We report the minimum direct gaps of 19 crystals of four elements, calculated at the LDA level with GPAW 26.7.0. We used structures previously relaxed at the PBE+D3(BJ) level. We list the mean atomic mass for reference. It follows from the formula.

```
crystal	mean atomic mass (u)	minimum direct gap (eV)
WMo3Se3S5 (Pm)	72.4	1.1
ZrHfSe3S (Pm)	89.8	0.4
NaSbBr2Cl2 (Pm)	62.6	2.0
AlGaBN3 (P6_3mc)	24.9	1.9
ZrHfTeO3 (Pmm2)	74.2	1.3
ZrSnSeS3 (P3m1)	64.2	1.2
SiPbAsP (R3m)	85.3	0.7
LiInPCl (R3m)	47.0	1.4
Pt2Sn2SeS7 (P3m1)	77.6	1.1
In4TeSeS2 (Cm)	91.2	0.3
MgHgBr2Cl2 (Cm)	75.9	2.2
VInN2Cl2 (Cm)	44.1	1.3
WMoTe2Se2 (P3m1)	115.5	1.2
Bi5SbTe5Se4 (Cm)	141.4	0.2
ZrSnSe3S (P3m1)	79.8	0.8
AlGa4In3Te8 (P3m1)	104.4	0.2
CaMgH4O4 (C2/m)	13.2	3.9
Zr2SiGeO8 (Pmm2)	34.3	1.6
W3MoTe4Se4 (Pmm2)	122.8	0.8
```

Crystals with a larger minimum direct gap tend to have a lower mean atomic mass. For MgHgBr2Cl2 and VInN2Cl2 the pattern is reversed: MgHgBr2Cl2 leads in minimum direct gap (2.2 eV against 1.3 eV), yet its mean atomic mass is higher (75.9 u against 44.1 u). Likewise, WMoTe2Se2 combines a larger minimum direct gap than SiPbAsP (1.2 eV compared with 0.7 eV) with a mean atomic mass that is higher (115.5 u compared with 85.3 u). The mean minimum direct gap comes to 2.3 eV across the 3 crystals that contain oxygen, and to 1.1 eV across the others.